### Results for single layers: band gap and effective hole mass

Each row gives band gap and effective hole mass for one of 9 single layers. The values come from MS2 calculations in GPAW 26.7.0. The geometries used here come from a prior r2SCAN relaxation.

\begin{tabular}{lrr}
\hline
crystal & band gap (eV) & hole mass (mₑ) \\
\hline
Ga8TeSe5S2 & 2.098 & 0.3 \\
ZnI2 & 2.311 & 0.5 \\
MgI2 & 4.233 & 0.7 \\
CdI2 & 2.830 & 0.9 \\
NiH2O2 & 1.444 & 1.1 \\
CaH2O2 & 4.188 & 1.4 \\
Ga8Te2Se5S & 2.172 & 2.2 \\
Ga8Te3Se5 & 1.937 & 2.5 \\
Ga8Se5S3 & 2.490 & 3.6 \\
\hline
\end{tabular}

The largest effective hole mass is found for Ga8Se5S3, with 3.6 mₑ. The smallest is found for Ga8TeSe5S2, with 0.3 mₑ. The effective hole mass does not follow the band gap in any clear way in these data. Averaged over the 4 crystals that contain selenium, the effective hole mass is 2.1 mₑ. Over the remaining crystals it is 0.9 mₑ.